Crystals of three elements: minimum optical phonon frequency and mean nearest-neighbour distance

We calculated the minimum optical phonon frequency and mean nearest-neighbour distance of 9 crystals of three elements. The method was PET-OMat-S+D3(BJ), and the program was UPET.

```
crystal          structure  min. optical phonon at Γ (cm⁻¹)  mean nearest-neighbour distance (Å)
In4Te3S3                Cm                            22.00                                2.616
HfPtSe4               P2/m                           −59.24                                2.573
SiGeP2                  Cm                            71.30                                2.299
Mg3HgSe4                Pm                            24.47                                2.574
TiBrCl              P4/nmm                            35.18                                2.757
Mg3CdTe4             P-43m                            33.42                                2.783
PbTiO3    cubic perovskite                          −167.83                                2.135
InBrO                 Pmmn                            43.41                                2.333
MoSnS4               P-6m2                            29.25                                2.499
```

Within this set, the mean nearest-neighbour distance does not follow the minimum optical phonon frequency in any evident way. Of all crystals listed, SiGeP2 has the highest minimum optical phonon frequency (71.30 cm⁻¹). PbTiO3 has the lowest minimum optical phonon frequency (−167.83 cm⁻¹). Negative values in the phonon table stand for imaginary frequencies. An imaginary frequency shows that the structure is not stable in this form.